The volume per atom and minimum optical phonon frequency of crystals that contain gold

None of the numbers in this table were measured. They are the volume per atom and minimum optical phonon frequency of 10 crystals that contain gold, computed with SevenNet-l3i5 in SevenNet 0.13.0. One column is different in kind: the mean atomic mass is simply worked out from the formula of each crystal.

```
crystal    structure  mean atomic mass (u)  volume per atom (Å³)  min. optical phonon at Γ (cm⁻¹)
AlAuTe2        I-42d                119.79                31.404                               30
In8AuSb         C222                123.73                27.520                               22
CuAuSn8         C222                121.02                25.475                               29
AlAuSe2        I-42d                 95.47                25.330                              -35
AlAuS2         I-42d                 72.02                21.627                              -42
Ni5AuSn6         R-3                100.22                18.366                               52
LiAu2      CdI2 type                133.63                16.738                               42
AuPt2      CdI2 type                195.71                16.560                               44
Co5Au4Sn3       P3m1                119.89                16.454                               15
Li2Au3H6        C2/m                 55.53                12.572                             -195
```

The mean atomic mass and the minimum optical phonon frequency are broadly linked, in that crystals with a higher mean atomic mass mostly show a higher minimum optical phonon frequency. One exception is In8AuSb. Its mean atomic mass of 123.73 u is higher than the 100.22 u of Ni5AuSn6, but its minimum optical phonon frequency, at 22 cm⁻¹, is lower than that of Ni5AuSn6, at 52 cm⁻¹.

No crystal here exceeds Ni5AuSn6 in minimum optical phonon frequency, which reaches 52 cm⁻¹, and none falls below Li2Au3H6, at -195 cm⁻¹. In the series AlAuS2 -42 cm⁻¹, AlAuSe2 -35 cm⁻¹, AlAuTe2 30 cm⁻¹, only one element changes, moving down a group of the periodic table, and the minimum optical phonon frequency rises at every step. In the table of phonon frequencies, a negative number marks an imaginary frequency. Such a value means that the structure is not stable in the form shown.